# Computed maximum zone-centre phonon frequency without LO shift, density of states near the Fermi level, Fermi velocity and elastic constant C12 for crystals of two elements

Here are 7 crystals of two elements, each with its maximum zone-centre phonon frequency without LO shift, density of states near the Fermi level, Fermi velocity and elastic constant C12. The numbers come from calculations with RPBE, run in VASP.

| crystal | max. phonon at Γ, no LO shift (cm⁻¹) | DOS within 0.2 eV of the Fermi level (states/eV per atom) | mean Fermi velocity (×10⁵ m/s) | C12 (GPa) |
|---|---|---|---|---|
| ScBi (rock salt) | 174 | 0.200 | 5.851 | 21 |
| ZnCu (CsCl type) | 185 | 0.259 | 13.344 | 97 |
| ScSb (rock salt) | 198 | 0.180 | 6.338 | 23 |
| MnZn (CsCl type) | 216 | 0.677 | 3.546 | 59 |
| LiGa2 (fluorite) | 380 | 0.408 | 11.353 | 28 |
| ZrN (rock salt) | 464 | 0.348 | 9.837 | 107 |
| HfN (rock salt) | 474 | 0.317 | 10.510 | 109 |

At the top of the elastic constant C12 scale sits HfN, with 109 GPa. At the bottom sits ScBi, with 21 GPa. There is a clear tendency here. The elastic constant C12 is usually higher when the maximum zone-centre phonon frequency without LO shift is higher. LiGa2 and ZnCu break the pattern. The maximum zone-centre phonon frequency without LO shift of LiGa2, 380 cm⁻¹, is higher than the 185 cm⁻¹ of ZnCu. Even so, its elastic constant C12 is lower: 28 GPa against 97 GPa.